# A survey of minimum optical phonon frequency, volume per atom and maximum zone-centre phonon frequency without LO shift in crystals of space group P4/mmm

All entries in the table below, the minimum optical phonon frequency, volume per atom and maximum zone-centre phonon frequency without LO shift of 12 crystals of space group P4/mmm, are results of calculations with SevenNet-0 performed in SevenNet.

```
crystal,min. optical phonon at Γ (cm⁻¹),volume per atom (Å³),"max. phonon at Γ, no LO shift (cm⁻¹)"
Ti2Ta2NbIr5,30.7,15.80,169.6
TaMo7,-72.1,16.19,182.3
HfGeN2,-379.8,11.84,315.6
TiSnSO2,-314.4,14.97,351.1
Ti2CN,197.6,9.85,541.6
ZrNbSn2O6,-168.7,14.35,634.0
LaLuGa2O6,-176.9,11.49,754.1
CsYTi2O6,-241.8,12.48,755.3
LiHf2GaO6,-268.5,13.31,757.5
LaTaPb2O6,-316.5,16.34,787.7
Y2ScAlO6,-220.9,11.65,802.6
SrSc2HfO6,-282.0,12.83,827.5
```

Of the crystals in the table, LaTaPb2O6 has the largest volume per atom, at 16.34 Å³, and Ti2CN the smallest, at 9.85 Å³. Knowing the volume per atom of a crystal here tells us little about its maximum zone-centre phonon frequency without LO shift, since the two do not appear to be related in any clear way.

By convention, imaginary phonon frequencies are reported as negative numbers, as in the table here. Any such entry means that the structure is not stable in the given form.